Crystals of space group I4/mcm that contain ruthenium: lattice parameter a, density and formation energy

Calculations with PBEsol, run in the unnamed code, provide the lattice parameter a, density and formation energy of the 7 crystals of space group I4/mcm that contain ruthenium in the table below. Unlike the other columns, the mean atomic mass comes from the formula alone, not from the calculations.

| crystal | a (Å) | mean atomic mass (u) | density (g/cm³) | formation energy (eV/atom) |
|---|---|---|---|---|
| RuPbO3 | 5.5072 | 71.25 | 9.8 | −1.0087 |
| RuSn2 | 6.3556 | 112.83 | 9.7 | −0.1926 |
| TiRu2 | 5.7779 | 83.34 | 9.5 | 0.1217 |
| RuGe2 | 5.7849 | 82.11 | 8.9 | −0.2005 |
| SrRuO3 | 5.4815 | 47.34 | 6.6 | −1.8741 |
| CaRuO3 | 5.4632 | 37.83 | 5.6 | −1.8578 |
| Al5Ru | 6.3496 | 39.33 | 4.0 | −0.3136 |

Of all entries, RuSn2 has the largest lattice parameter a, at 6.3556 Å, and CaRuO3 the smallest lattice parameter a, at 5.4632 Å. The formation energy and the lattice parameter a tend to rise together: a higher formation energy usually comes with a larger lattice parameter a. Compare TiRu2 with Al5Ru: the formation energy is 0.1217 eV/atom for TiRu2 and −0.3136 eV/atom for Al5Ru, while the lattice parameter a is 5.7779 Å and 6.3496 Å. So the crystal with the higher formation energy here has the smaller lattice parameter a. If we average over the 3 crystals that contain oxygen, we obtain a lattice parameter a of 5.4840 Å. The remaining crystals give 6.0670 Å.